**Calculated density of states near the Fermi level and volume per atom, crystals that contain platinum**

Below are 15 crystals that contain platinum with their density of states near the Fermi level and volume per atom. All values are calculated: PBE, run in GPAW 26.7.0.

```
crystal                DOS within 0.2 eV of the Fermi level (states/eV per atom)  volume per atom (Å³)
PtPb (NiAs type)                                                           0.524                  23.0
Pt2Ge (P-62m)                                                              0.241                  15.8
ZnAlPt (half-Heusler)                                                      0.404                  17.6
BaPtSb (P-6m2)                                                             0.620                  30.4
Cd3Pt3Sn2 (Pmm2)                                                           0.365                  21.4
TiNi2Pt2Mo (C2/m)                                                          0.795                  14.1
Ni2Pt2SiGe3 (Pm)                                                           0.322                  15.1
PtGe2 (Pnnm)                                                               0.370                  18.2
AlPtIrAs (Pmn2_1)                                                          0.250                  16.2
CuPt (CsCl type)                                                           1.034                  13.9
Li2Pt (P6/mmm)                                                             0.237                  13.8
Li2NiAg4Pt (R-3m)                                                          0.366                  15.6
MnPtP (P-62m)                                                              0.664                  14.4
Fe3Co2Pt (P4/mmm)                                                          0.710                  12.4
Zn3AlPt3Pb (Amm2)                                                          0.286                  16.8
```

The density of states near the Fermi level is highest for CuPt, with 1.034 states/eV per atom, and lowest for Li2Pt, with 0.237 states/eV per atom. Sorting by volume per atom gives no clear order in the density of states near the Fermi level. Compare CuPt and Li2Pt: volume per atom 13.9 Å³ and 13.8 Å³, nearly equal. Density of states near the Fermi level 1.034 states/eV per atom and 0.237 states/eV per atom, clearly apart.